Each of the 15 films with (100) faces in the table was calculated with LDA in CP2K 2026.2, and the rows give the resulting work function and density of states near the Fermi level. The geometries come from a prior relaxation with PBEsol, a method other than the one used for the properties.

| crystal | crystal structure | film | work function (eV) | DOS within 0.2 eV of the Fermi level (states/eV per atom) |
|---|---|---|---|---|
| ZrCoNiSi2(100) | I-4m2 | 5.6 Å | 4.712 | 0.995 |
| Zr4CuAg(100) | C2/m | 22.7 Å | 4.144 | 0.958 |
| VMoC(100) | I-4m2 | 8.3 Å | 4.708 | 0.916 |
| Zr2Si(100) | I4/mcm | 9.8 Å | 3.137 | 0.790 |
| CoNiB2(100) | Pmn2_1 | 7.4 Å | 5.491 | 0.621 |
| CoNi2Si6(100) | Immm | 5.7 Å | 5.082 | 0.575 |
| ZrSi(100) | Pnma | 6.9 Å | 3.033 | 0.552 |
| CaSi(100) | Cmcm | 11.2 Å | 3.566 | 0.541 |
| Co2NiSi6(100) | Immm | 7.5 Å | 5.188 | 0.527 |
| Ni4BiAs3(100) | Imm2 | 3.7 Å | 4.558 | 0.510 |
| TiSiGe(100) | C2/m | 6.9 Å | 4.362 | 0.494 |
| Sb2Te3(100) | Immm | 8.6 Å | 4.695 | 0.492 |
| Ag3Sn(100) | Pmmn | 4.8 Å | 4.747 | 0.470 |
| Al3InAs4(100) | I4/mmm | 5.4 Å | 5.054 | 0.463 |
| SiGe2C(100) | Pmn2_1 | 6.2 Å | 4.474 | 0.212 |

No crystal here exceeds CoNiB2(100) in work function, which reaches 5.491 eV, and none falls below ZrSi(100), which comes to 3.033 eV. The density of states near the Fermi level and the work function show no clear relation in this table. A mean work function of 3.756 eV is found for the 4 crystals that contain zirconium, compared with 4.720 eV for all others.